For 10 elemental crystals, the density of states near the Fermi level and Fermi velocity given in the table were obtained from PBE+D3(BJ) calculations performed with GPAW 26.7.0. Structural relaxation preceded these calculations and was done with PBEsol.

```
crystal  structure  DOS within 0.2 eV of the Fermi level (states/eV per atom)  mean Fermi velocity (×10⁵ m/s)
Ca             fcc                                                       1.24                            3.61
Sr             bcc                                                       1.17                            2.86
K              bcc                                                       0.73                            8.37
Li             bcc                                                       0.48                            8.38
In          I4/mmm                                                       0.45                           15.25
Al             hcp                                                       0.40                           15.16
Mg             hcp                                                       0.38                            9.94
Au             fcc                                                       0.28                           13.57
Ag        P6_3/mmc                                                       0.27                           13.64
Cd             hcp                                                       0.23                           14.01
```

The density of states near the Fermi level ranges from 0.23 states/eV per atom for Cd to 1.24 states/eV per atom for Ca. Across the table, the density of states near the Fermi level generally runs opposite to the Fermi velocity: where the Fermi velocity is higher, the density of states near the Fermi level is usually lower. This trend does not hold for every pair, however. Of In and Au, In has the higher Fermi velocity (15.25 ×10⁵ m/s against 13.57 ×10⁵ m/s), yet its density of states near the Fermi level (0.45 states/eV per atom) is higher than that of Au (0.28 states/eV per atom). Another case of this kind is Al, whose Fermi velocity of 15.16 ×10⁵ m/s exceeds the 13.64 ×10⁵ m/s of Ag, yet whose density of states near the Fermi level of 0.40 states/eV per atom is higher than the corresponding 0.27 states/eV per atom.